## Point defects in crystals that contain aluminium: calculated change in volume per atom, maximum gap near the Fermi level and distance to the site's neighbours

The values in this table were calculated, not taken from elsewhere: change in volume per atom, maximum gap near the Fermi level and distance to the site's neighbours for 12 point defects in crystals that contain aluminium, from PBE+D3(BJ) runs in GPAW 26.7.0.

```
crystal      crystal structure                                                              defect  change in volume (%)  max. gap near the Fermi level (eV)  mean distance to neighbours (Å)
GaAlN2                    P3m1                                                              25% Sn                   4.4                                 0.9                           2.1853
AlPS4                    P-42c                                          Sn-doped, cell of 24 atoms                   2.0                                 1.1                           2.5928
AlInAsP                   Pmm2                                                               25% S                  -0.5                                 0.4                           2.5410
Al3Sb2As                  P3m1                                                              25% Si                  -4.2                                 0.2                           2.4876
Al4Se3S                    R3m                                          Ga-doped, cell of 32 atoms                   0.0                                 1.1                           2.4929
Al2Se2BrCl                Pmm2  O-doped, −1.2% biaxial strain in the (001) plane, cell of 24 atoms                  -0.3                                 1.1                           1.7485
AlN                   wurtzite                                                               25% C                   4.2                                 2.4                           2.0003
Al2Ga5InSe8               P3m1                                                            4.17% Cl                   0.0                                 0.7                           2.5635
Al2Te3                      R3                                                            6.25% Mg                  -0.3                                 0.6                           2.8058
AlAsSe2S2                  P-4                                          Sb-doped, cell of 24 atoms                   2.3                                 1.2                           2.4645
AlHO2                   Cmc2_1                   12.5% Si, +0.8% biaxial strain in the (010) plane                   3.1                                 5.0                           1.8439
AlCl3                     C2/m                     25% Zn, −1.5% biaxial strain in the (001) plane                   0.1                                 4.9                           2.4133
```

There was a general tendency for a larger maximum gap near the Fermi level to go with a larger change in volume per atom. One exception was AlCl3 with 25% Zn: its maximum gap near the Fermi level was larger than that of GaAlN2 with 25% Sn (4.9 eV against 0.9 eV), yet its change in volume per atom was smaller (0.1 % against 4.4 %). The maximum gap near the Fermi level ranged from 0.2 eV for Al3Sb2As with 25% Si up to 5.0 eV for AlHO2 with 12.5% Si.